Calculated with PBEsol in ABINIT, the formation energy and band gap of 11 crystals of space group Pm are collected in the table below. Mean atomic mass in the table comes from the chemical formula, not from the calculations.

| crystal | mean atomic mass (u) | formation energy (eV/atom) | band gap (eV) |
|---|---|---|---|
| HfTi3O8 | 37.5 | -3.172 | 2.96 |
| Mg4Se3S | 45.8 | -1.264 | 2.67 |
| Si2GeSnO8 | 31.3 | -2.159 | 2.29 |
| Sc2AlIn3N6 | 45.4 | -0.769 | 1.73 |
| Ca12AsP3N4 | 35.2 | -1.153 | 1.07 |
| Al2GaBP2N2 | 28.1 | -0.584 | 0.77 |
| Si12GeC3 | 27.9 | 0.250 | 0.00 |
| TiPd2PtSi3Ge | 76.6 | -0.536 | 0.00 |
| Ti3VSi3Ge | 43.9 | -0.512 | 0.00 |
| Ti7IrSi8 | 47.0 | -0.771 | 0.00 |
| Pt4RuMoSi6 | 95.5 | -0.686 | 0.00 |

Band gap and formation energy tend to move in opposite directions here, with some exceptions. Compare Al2GaBP2N2 with Ti7IrSi8. The band gap of Al2GaBP2N2 is larger (0.77 eV against 0.00 eV), yet its formation energy (-0.584 eV/atom) is higher than that of Ti7IrSi8 (-0.771 eV/atom).